The effective hole mass and band gap of crystals that contain zinc from calculation

The effective hole mass and band gap reported here for 13 crystals that contain zinc are calculated values. I obtained them with r2SCAN, as implemented in the unnamed plane-wave code, and list them in the table. The mean atomic mass column requires no calculation, as it is determined by the formula of each crystal.

| crystal | structure | hole mass (mₑ) | band gap (eV) | mean atomic mass (u) |
|---|---|---|---|---|
| Mg6ZnO7 | R-3m | 1.64 | 4.316 | 23.1 |
| MgZn3C4N8 | R-3m | 0.69 | 2.462 | 23.8 |
| Mg4Zn3O7 | R-3m | 1.30 | 2.672 | 29.0 |
| CaZnO2 | P-6m2 | 1.14 | 1.300 | 34.4 |
| Mg2ZnCdO4 | Pmm2 | 1.32 | 1.960 | 36.3 |
| Zn2AlAgS2O2 | Fmm2 | 0.69 | 0.609 | 45.2 |
| Zn3Be3TeSe5 | Cm | 0.35 | 2.483 | 62.1 |
| MgZn3Te2Se2 | P3m1 | 0.34 | 0.982 | 79.2 |
| MgZn2Te2Se | Cm | 0.36 | 1.470 | 81.5 |
| ZnPbS2 | P-4m2 | 0.61 | 0.902 | 84.2 |
| ZnCd4HgSe5S | P1 | 0.24 | 0.895 | 95.2 |
| ZnCd2HgSe4 | Cm | 0.22 | 0.655 | 100.8 |
| ZnHgSe2 | Cm | 0.14 | 0.403 | 106.0 |

I observe a general tendency for the mean atomic mass to be lower in crystals whose effective hole mass is larger, with some exceptions. I find a departure from this tendency in Mg2ZnCdO4 and MgZn3C4N8. The effective hole mass is 1.32 mₑ for Mg2ZnCdO4 and 0.69 mₑ for MgZn3C4N8, so it is larger for Mg2ZnCdO4, yet the mean atomic mass of Mg2ZnCdO4, 36.3 u, is higher than the 23.8 u of MgZn3C4N8. I also find the opposite behaviour for ZnPbS2 and Zn3Be3TeSe5, where the larger effective hole mass belongs to ZnPbS2 (0.61 mₑ, compared with 0.35 mₑ for Zn3Be3TeSe5) but the mean atomic mass of ZnPbS2, 84.2 u, is higher than the 62.1 u obtained for Zn3Be3TeSe5. The effective hole mass ranges from 0.14 mₑ for ZnHgSe2 to 1.64 mₑ for Mg6ZnO7. The mean effective hole mass is 1.22 mₑ among the 5 crystals that contain oxygen and 0.37 mₑ among those that do not.